Listed here are the ionisation energy, minimum direct gap and electron affinity of 7 films with (001) faces. Each value was computed with PBE in VASP 6.6.1. The geometries come from an earlier relaxation with r2SCAN.

```
crystal	crystal structure	film	ionisation energy (eV)	minimum direct gap (eV)	electron affinity (eV)
Sc2TaNbO8(001)	Immm	10.3 Å	7.0	2.025	4.937
LuVO4(001)	I4_1/a	8.2 Å	7.4	2.569	4.816
HfO2(001)	Pbca	10.1 Å	7.2	3.761	3.503
Si(001)	diamond	5.4 Å, H-capped	5.4	2.027	3.370
InI(001)	Cmcm	4.7 Å	5.3	2.050	3.292
YSc4N5(001)	I4/m	9.1 Å	3.4	0.167	3.184
ZrHfO4(001)	P-42_1m	19.3 Å	5.5	3.506	2.035
```

- Sc2TaNbO8(001) has the largest electron affinity in the table, 4.937 eV. ZrHfO4(001) has the smallest electron affinity, 2.035 eV.
- Where the ionisation energy is higher, the electron affinity is mostly larger as well.
- Compare ZrHfO4(001) and InI(001). The ionisation energy is higher for ZrHfO4(001) (5.5 eV) than for InI(001) (5.3 eV). The electron affinity is smaller for ZrHfO4(001) (2.035 eV) than for InI(001) (3.292 eV).